Below are 15 films that contain titanium. For each, the table gives work function and density of states near the Fermi level, calculated with PBEsol in VASP. The structures were relaxed beforehand with PBE, a different method.

```
crystal          crystal structure                    film  work function (eV)  DOS within 0.2 eV of the Fermi level (states/eV per atom)
ZrTiC2(001)                      –  9 Å, Ti at the surface                 4.8                                                       0.15
TiN(001)                 rock salt                   6.4 Å                 3.0                                                       0.40
TiAl2(010)                    Cmmm                  12.2 Å                 4.3                                                       0.49
Ti3Ta2NbC6(100)               C2/m                   4.7 Å                 4.1                                                       0.49
TiSi(010)                     Pnma                  11.0 Å                 4.0                                                       0.58
TiSi2(001)                    Fddd                  10.7 Å                 3.8                                                       0.59
TiTaRu2(110)                     –  9 Å, Ta at the surface                 4.8                                                       0.59
TiAl4(11-20)                  R-3m                   4.4 Å                 4.0                                                       0.73
TiRu(110)                CsCl type                   6.5 Å                 4.7                                                       0.77
TiNbP2(100)                   Imm2                   5.0 Å                 4.3                                                       0.83
TiAlAgRu(110)                F-43m                   8.9 Å                 4.5                                                       0.85
TiCu(100)                   P4/nmm                   7.8 Å                 3.6                                                       1.00
TiAl(110)                   P4/mmm                  16.0 Å                 4.1                                                       1.01
ZrTiGe2(11-20)               P-6m2                   4.0 Å                 4.2                                                       1.06
Ti2Ag(001)                  I4/mmm                  12.1 Å                 4.0                                                       1.71
```

A mean work function of 4.7 eV holds for the 3 crystals that contain ruthenium. The remaining crystals average 4.0 eV. Work function and density of states near the Fermi level do not follow each other in any clear way in this set.